# Substitution energy and distance to the site's neighbours of point defects in crystals that contain antimony

We calculated the substitution energy and distance to the site's neighbours of 10 point defects in crystals that contain antimony with PBE+D3(BJ). The runs were done in CP2K. The table shows the results.

| crystal | crystal structure | defect | substitution energy (eV) | mean distance to neighbours (Å) |
|---|---|---|---|---|
| In3Sb2P | P3m1 | Cd-doped, cell of 24 atoms | 0.433 | 2.72 |
| BiSb3Te5S | R3m | As-doped, cell of 40 atoms | 0.717 | 2.79 |
| In2BiSbTe6 | Cm | Cd-doped, cell of 30 atoms | 0.273 | 3.02 |
| Ga3SbAs2 | I-4m2 | Zn-doped, cell of 30 atoms | 0.492 | 2.47 |
| Ga3Sb2As | Imm2 | In-doped, cell of 30 atoms | 0.184 | 2.74 |
| Al2GaSb3 | P3m1 | Sn-doped, cell of 24 atoms | 0.760 | 2.65 |
| Bi5Sb3 | R3m | As-doped, cell of 32 atoms | 0.123 | 2.85 |
| Ga4BiSb3 | P-4m2 | Si-doped, cell of 32 atoms | 0.824 | 2.69 |
| Al2SbAs | P-4m2 | Si-doped, cell of 32 atoms | 1.602 | 2.55 |
| Sb4Te5Se | R-3m | Pb-doped, cell of 30 atoms | -0.201 | 3.11 |

The substitution energy ranges from -0.201 eV for Pb-doped Sb4Te5Se to 1.602 eV for Si-doped Al2SbAs. The substitution energy and the distance to the site's neighbours tend to move in opposite directions. A higher substitution energy mostly goes with a smaller distance to the site's neighbours. Si-doped Ga4BiSb3 is an exception. Its substitution energy is higher than that of Zn-doped Ga3SbAs2 (0.824 eV against 0.492 eV). But its distance to the site's neighbours is larger: 2.69 Å against 2.47 Å.